Using HSE06 calculations run in VASP, the gap between filled and empty levels and maximum atomic spin moment were determined for 11 point defects in crystals that contain selenium. The results are shown below. Before these calculations, the structures were relaxed with a different method, rev-vdW-DF2.

```
crystal,crystal structure,defect,gap between filled and empty levels (eV),max. spin moment of an atom (μB)
TaMo3Se3S5,P3m1,11.1% In,0.000,0.338
Ge4Se3S,Pm,12.5% Al,0.342,0.178
WMoTe2Se2,P3m1,"Mo-on-Te antisite (next to 3 W), cell of 24 atoms",0.448,1.669
WMoTe3Se,P3m1,"Li interstitial, cell of 25 atoms",0.000,0.462
PdPtSe4,P2_1/c,"I-doped, cell of 24 atoms",0.563,0.387
WMo3Se8,Pmm2,"Mo-on-Se antisite (site 1 of 4), cell of 24 atoms",0.885,2.146
GeSb2Se4,–,"Ge-on-Sb antisite (site 2 of 2), sheet, cell of 28 atoms",0.000,0.133
W3MoSe4S4,Pmm2,"W-on-S antisite (next to 1 Mo and 2 W), cell of 24 atoms",0.706,1.811
WMoSe2S2,P-6m2,"Mo-on-Se antisite, cell of 24 atoms",0.776,2.048
ZrSe2,CdI2 type,"Au-doped, cell of 27 atoms",0.276,0.191
MoTeSe,P-3m1,"Te vacancy, cell of 23 atoms",0.410,0.036
```

The maximum atomic spin moment and the gap between filled and empty levels broadly rise together. Where the maximum atomic spin moment is larger, the gap between filled and empty levels is usually larger too. A counterexample is provided by TaMo3Se3S5 with 11.1% In, whose maximum atomic spin moment of 0.338 μB is larger than the 0.036 μB of the Te vacancy in MoTeSe, while its gap between filled and empty levels of 0.000 eV is smaller than that of the Te vacancy in MoTeSe, which is 0.410 eV.

For the 5 crystals that contain tungsten, the maximum atomic spin moment averages 1.627 μB. The remaining entries average 0.210 μB. The two ends of the range in maximum atomic spin moment are marked by the Mo-on-Se antisite in WMo3Se8, with 2.146 μB, and by the Te vacancy in MoTeSe, with 0.036 μB.